Each row gives the Drude plasma energy and mean nearest-neighbour distance of one of 8 crystals that contain gallium, as calculated with PBE in Quantum ESPRESSO.

```
crystal     structure  Drude plasma energy (eV)  mean nearest-neighbour distance (Å)
LiGa2        fluorite                       9.1                                 2.60
Ga2Pt    antifluorite                       7.9                                 2.60
Ga2Au    antifluorite                       7.5                                 2.68
GaRu        CsCl type                       7.3                                 2.62
GaNi        CsCl type                       7.0                                 2.53
MnGa           P4/mmm                       5.4                                 2.65
LiMg2Ga       Heusler                       4.4                                 2.89
GaCo        CsCl type                       4.1                                 2.50
```

Here Drude plasma energy and mean nearest-neighbour distance vary without a clear connection. The highest Drude plasma energy in the table belongs to LiGa2 (9.1 eV), the lowest to GaCo (4.1 eV).